## Table of layer spacing, mean nearest-neighbour distance and band gap for sheets that contain lead

Values of layer spacing, mean nearest-neighbour distance and band gap are given for 6 sheets that contain lead. They were obtained from PBE+D3(BJ) calculations run in the unnamed code.

| crystal | form | layer spacing (Å) | mean nearest-neighbour distance (Å) | band gap (eV) |
|---|---|---|---|---|
| PbI2 | 3 layers | 7.02 | 3.241 | 2.35 |
| PbO | 3 layers | 5.91 | 2.255 | 2.19 |
| CaPb3I8 | 2 layers | 6.97 | 3.177 | 2.75 |
| Sn2PbO3 | 2 layers | 4.92 | 2.221 | 1.05 |
| SiPbN2 | 2 layers | 7.23 | 1.891 | 0.00 |
| Sn3PbO4 | 2 layers | 4.91 | 2.227 | 1.14 |

Crystals with a larger mean nearest-neighbour distance tend to have a larger band gap. Counter to this, PbI2 combines a larger mean nearest-neighbour distance than CaPb3I8 (3.241 Å against 3.177 Å) with a smaller band gap (2.35 eV against 2.75 eV). The mean nearest-neighbour distance of PbO, 2.255 Å, is close to that of Sn2PbO3, 2.221 Å. Their band gap differs markedly, 2.19 eV against 1.05 eV.